Band gaps of crystals of space group Fm-3m that contain fluorine

Below you'll find 11 crystals of space group Fm-3m that contain fluorine with their band gaps. These are calculated values. The method was HSE06@PBE, run in GPAW. The geometries come from an earlier relaxation with PBE. That is not the method behind the values here. Mean atomic mass needs no calculation here. The formula alone gives it.

```
crystal    band gap (eV)  mean atomic mass (u)
CsTlF3               3.3                    79
Cs2CaHgF6            5.3                    62
Rb2CdHgF6            3.6                    60
CsRbCd2F6            5.1                    56
Cs2RbYF6             8.3                    55
Cs2KInF6             7.6                    53
Cs2GeF6              8.3                    50
Cs2SiF6              9.1                    45
Rb2SiF6              9.2                    35
MgZrF6               9.5                    29
K2SiF6               9.5                    24
```

Crystals with a larger band gap mostly have a lower mean atomic mass. It is a tendency, not a strict rule. Against this, Cs2CaHgF6 has a larger band gap than Rb2CdHgF6 (5.3 eV against 3.6 eV). Its mean atomic mass, 62 u, is higher than that of Rb2CdHgF6, 60 u.